For 11 crystals that contain potassium, we calculated the mean nearest-neighbour distance, maximum zone-centre phonon frequency without LO shift and density. The calculations used PET-OMAD-S+D3(BJ) and were carried out in UPET.

```
crystal	structure	mean nearest-neighbour distance (Å)	max. phonon at Γ, no LO shift (cm⁻¹)	density (g/cm³)
KMgScN2	P-4m2	2.2690	527.7	2.50
K2BaS2	P-3m1	3.0365	207.1	3.08
K2Al2Se3S	P3m1	2.4345	638.5	3.23
KYCd2Cl8	Cm	2.5877	315.0	3.41
CsKNiF6	F-43m	2.0555	623.6	3.83
KAuCl4	I4/mcm	2.4170	348.1	3.95
CsKPdF6	F-43m	2.1647	585.0	4.20
CsKPtF6	F-43m	2.1867	572.6	5.11
KLaMgMoO6	F-43m	2.0870	841.0	5.43
KLaMgTeO6	F-43m	2.1292	809.8	5.66
KLaMgWO6	F-43m	2.0944	872.5	6.59
```

The density is highest for KLaMgWO6 (6.59 g/cm³) and lowest for KMgScN2 (2.50 g/cm³). In most cases, the crystals with the higher maximum zone-centre phonon frequency without LO shift also show the higher density. K2Al2Se3S and KAuCl4 break the pattern. The maximum zone-centre phonon frequency without LO shift of K2Al2Se3S, 638.5 cm⁻¹, is higher than the 348.1 cm⁻¹ of KAuCl4. Even so, its density is lower: 3.23 g/cm³ against 3.95 g/cm³.